Data: shear modulus and transverse speed of sound of crystals of space group R3m that contain iodine

The following 7 crystals of space group R3m that contain iodine are listed with their shear modulus and transverse speed of sound, as calculated in UPET with PET-OMAD-S.

```
crystal	shear modulus (GPa)	transverse speed of sound (km/s)
BaSrAsI	14.3	1.737
BaSrIN	20.8	1.968
Rb2IBrO6	14.0	1.795
CsGeI3	7.8	1.278
LiAlPI	8.6	1.655
BaSrPI	15.7	1.885
RbIO3	17.9	1.918
```

The shear modulus of BaSrIN, 20.8 GPa, is the highest in the table. That of CsGeI3, 7.8 GPa, is the lowest. Crystals with a higher transverse speed of sound mostly have a higher shear modulus as well. Rb2IBrO6 and BaSrAsI depart from this. The transverse speed of sound of Rb2IBrO6 is higher (1.795 km/s against 1.737 km/s), but its shear modulus is lower (14.0 GPa against 14.3 GPa). Mean shear modulus: 16.9 GPa for the 3 crystals that contain strontium, 12.1 GPa for the rest.

Whether each crystal can be synthesized is not established by these calculations, and some are known only on paper.